Point defects in crystals that contain titanium compared by density of states near the Fermi level, distance to the site's neighbours, change in volume per atom and substitution energy

For 8 point defects in crystals that contain titanium we tabulate the density of states near the Fermi level, distance to the site's neighbours, change in volume per atom and substitution energy. These are computed results, obtained with r2SCAN+D3(BJ) using the unnamed plane-wave code.

```
crystal,crystal structure,defect,DOS within 0.4 eV of the Fermi level (states/eV per atom),mean distance to neighbours (Å),change in volume (%),substitution energy (eV)
Zr2Ti3N5,R-3m,"Sn-doped, cell of 40 atoms",0.4,2.1683,1.692,6.7
TiS,WC type,"P-doped, cell of 54 atoms",0.3,2.4592,0.184,1.1
ZrTiSe4,P2/m,"As-doped, cell of 24 atoms",0.2,2.6033,-1.545,1.9
TiSe2,CdI2 type,"Au-doped, cell of 27 atoms",0.4,2.6188,0.367,4.9
TiTaMo2S8,Pmm2,"As-doped, cell of 48 atoms",0.5,2.6758,0.237,2.2
Ti2GaC,P6_3/mmc,"Si-doped, cell of 32 atoms",0.3,2.9039,-0.698,-0.2
Ti,P6/mmm,"Sc-doped, cell of 36 atoms",1.0,2.9858,0.903,0.3
TiTe2,CdI2 type,"Bi-doped, cell of 27 atoms",0.4,3.0043,4.375,2.8
```

For the change in volume per atom, the extremes are Bi-doped TiTe2 (4.375 %) and As-doped ZrTiSe4 (−1.545 %), the former being the largest and the latter the smallest. The density of states near the Fermi level and the change in volume per atom tend to rise together: a higher density of states near the Fermi level mostly goes with a larger change in volume per atom. One case running against this is As-doped TiTaMo2S8, whose density of states near the Fermi level (0.5 states/eV per atom) exceeds that of Sn-doped Zr2Ti3N5 (0.4 states/eV per atom) while its change in volume per atom (0.237 %) is smaller than that of Sn-doped Zr2Ti3N5 (1.692 %).